# Table of maximum gap near the Fermi level and defect formation energy for point defects in crystals that contain chlorine

For 7 point defects in crystals that contain chlorine, the maximum gap near the Fermi level and defect formation energy were calculated with PBE+D3(BJ) in Quantum ESPRESSO 7.5 and are given in the table.

\begin{tabular}{lrrrr}
\hline
crystal & crystal structure & defect & max. gap near the Fermi level (eV) & defect formation energy (eV) \\
\hline
BiSCl & Pnma & S interstitial, cell of 25 atoms & 1.250 & 1.4 \\
Cd2Hg2I5Cl3 & Pmm2 & I interstitial, cell of 25 atoms & 0.253 & 0.9 \\
Pb2I3Cl & P3m1 & H interstitial, cell of 37 atoms & 1.774 & 2.1 \\
AlCl3 & C2/m & Cl vacancy (site 2 of 2), +2.4\% biaxial strain in the (001) plane, cell of 31 atoms & 2.976 & 4.2 \\
Ag4I3Cl & P3m1 & Ag vacancy (site 1 of 4), cell of 31 atoms & 1.132 & 0.7 \\
MgCl2 & R-3m & Cl vacancy, cell of 35 atoms & 3.289 & 1.6 \\
CuBiSCl2 & Cmcm & S interstitial, cell of 31 atoms & 0.854 & 1.0 \\
\hline
\end{tabular}

Crystals with a larger maximum gap near the Fermi level tend to have a higher defect formation energy as well. This does not hold for the Ag vacancy in Ag4I3Cl and the I interstitial in Cd2Hg2I5Cl3. The maximum gap near the Fermi level of the Ag vacancy in Ag4I3Cl is larger, 1.132 eV against 0.253 eV, while its defect formation energy is lower, 0.7 eV against 0.9 eV. The Cl vacancy in AlCl3 has the highest defect formation energy of the table, 4.2 eV, and the Ag vacancy in Ag4I3Cl the lowest, 0.7 eV. All defects are taken as neutral. Their energies are given for atoms exchanged with the pure elements.